**Calculated minimum direct gaps for crystals that contain chlorine**

Here are 9 crystals that contain chlorine together with their minimum direct gaps. These values are calculated, not measured: the method is MS2, and the program is VASP. A relaxation with PBE provided the crystal structures for these calculations. The mean atomic mass needs no calculation of the electronic structure. The formula is enough to give it.

```
crystal,structure,mean atomic mass (u),minimum direct gap (eV)
Cu2ICl,Pmc2_1,72,0.97
LiAg3Cl4,C2/m,59,1.75
BiSeCl,Pnma,108,1.79
CdSbS2Cl,Pnma,67,1.93
K2YAuCl6,Fm-3m,58,2.75
Na4Br3Cl,Pm-3m,46,4.97
Rb4Br3Cl,Pm-3m,77,4.97
K4Br3Cl,Pm-3m,54,5.13
Li4Br3Cl,Pm-3m,38,6.08
```

In most rows, the mean atomic mass is lower when the minimum direct gap is larger. This is a tendency rather than a strict rule. Compare Rb4Br3Cl and LiAg3Cl4. Rb4Br3Cl has the larger minimum direct gap, 4.97 eV against 1.75 eV. But its mean atomic mass, 77 u, is higher than the 59 u of LiAg3Cl4. In the sequence Li4Br3Cl 6.08 eV, Na4Br3Cl 4.97 eV, K4Br3Cl 5.13 eV, Rb4Br3Cl 4.97 eV, only one element is replaced by the next one down its group, but the minimum direct gap changes direction along the way.